Calculations with PBEsol+D3(BJ)+ATM, carried out in GPAW 26.7.0, provided the volume per atom and density of the 13 elemental crystals given in the table.

| crystal | structure | volume per atom (Å³) | density (g/cm³) |
|---|---|---|---|
| Bi | bcc | 28.6 | 12.13 |
| Co | hcp | 10.2 | 9.61 |
| Sr | fcc | 49.1 | 2.96 |
| Au | Cmcm | 16.9 | 19.32 |
| Ir | fcc | 13.8 | 23.16 |
| Sb | bcc | 24.9 | 8.12 |
| Zn | fcc | 13.5 | 8.02 |
| Al | P6_3/mmc | 15.7 | 2.86 |
| Pb | hcp | 28.3 | 12.17 |
| Zr | hcp | 21.6 | 7.01 |
| Ag | bcc | 16.2 | 11.03 |
| Zn | bcc | 13.7 | 7.93 |
| Ni | bcc | 10.4 | 9.38 |

Within this set, the volumes per atom and densities show no evident correlation. Densities follow from the mean atomic mass and the volume per atom: the mass in u is divided by the volume in Å³, and the result is multiplied by 1.6605 to convert it to g/cm³. Of the crystals listed, Sr has the largest volume per atom (49.1 Å³) and Co the smallest volume per atom (10.2 Å³). For Ir and Zn (bcc), nearly identical volumes per atom (13.8 Å³ vs 13.7 Å³) are accompanied by distinctly different densities (23.16 g/cm³ vs 7.93 g/cm³).